Films that contain oxygen: calculated minimum direct gap, electron affinity and ionisation energy

Calculations with revPBE+D3(BJ) in GPAW provide the minimum direct gap, electron affinity and ionisation energy of the 6 films that contain oxygen compiled below. The crystal structures had been relaxed beforehand with PBEsol.

| crystal | crystal structure | film | minimum direct gap (eV) | electron affinity (eV) | ionisation energy (eV) |
|---|---|---|---|---|---|
| SiGeO4(100) | P-42_1m | 4.3 Å | 3.348 | 5.20 | 8.523 |
| AlGaO3(10-11) | R-3 | 16.1 Å | 2.877 | 4.03 | 6.874 |
| MgZnO2(010) | Pmmn | 6.4 Å | 2.332 | 2.78 | 5.025 |
| Bi2SeO2(101) | I4/mmm | 3.7 Å | 1.947 | 3.04 | 4.676 |
| Mg5Zn5Se6O4(11-20) | – | 10 Å, O at the surface | 1.912 | 3.35 | 5.234 |
| GaInCu2O4(10-10) | P-3m1 | 13.6 Å | 0.706 | 4.41 | 4.783 |

A higher ionisation energy generally goes with a larger minimum direct gap in this set. Mg5Zn5Se6O4(11-20) and MgZnO2(010) run counter to this trend. The ionisation energy is 5.234 eV for Mg5Zn5Se6O4(11-20) and 5.025 eV for MgZnO2(010), whereas the minimum direct gap is 1.912 eV and 2.332 eV, so that the minimum direct gap of Mg5Zn5Se6O4(11-20) is smaller despite its higher ionisation energy. With 3.348 eV, SiGeO4(100) shows the largest minimum direct gap of the crystals listed, whereas GaInCu2O4(10-10) shows the smallest minimum direct gap, 0.706 eV.